Shown below are 13 crystals of three elements with their Fermi velocity and density of states near the Fermi level. All values were calculated with vdW-DF-C09 using SIESTA. The geometries come from an earlier relaxation with PBEsol.

```
crystal  structure  mean Fermi velocity (×10⁵ m/s)  DOS within 0.2 eV of the Fermi level (states/eV per atom)
Ti2CoCu     P4/mmm                             2.4                                                       1.29
CoNi2W       F-43m                             2.0                                                       1.12
Co2NiAg        R3m                             3.2                                                       0.94
Ti2CuIr     P4/mmm                             2.2                                                       0.88
Ta2MnFe     P4/mmm                             3.7                                                       0.66
NiCu2Ag        R3m                             5.4                                                       0.53
CaMgSi       P-6m2                             6.0                                                       0.48
NbWC2         R-3m                             7.0                                                       0.42
Al2CoPt     P4/mmm                             5.4                                                       0.41
Zn2NiCu       Pmmm                             6.7                                                       0.39
Al2CoIr     P4/mmm                             3.8                                                       0.33
ZrHfN2      P4/mmm                            10.7                                                       0.29
AlPN2        P-4m2                             8.2                                                       0.24
```

As a rule, a higher density of states near the Fermi level goes with a lower Fermi velocity, though the pattern is not strict. CaMgSi and Al2CoIr go against this tendency. The density of states near the Fermi level of CaMgSi is higher (0.48 states/eV per atom against 0.33 states/eV per atom), while its Fermi velocity is higher: 6.0 ×10⁵ m/s against 3.8 ×10⁵ m/s. On average, the density of states near the Fermi level is 0.33 states/eV per atom for the 3 crystals that contain aluminium and 0.70 states/eV per atom for the rest.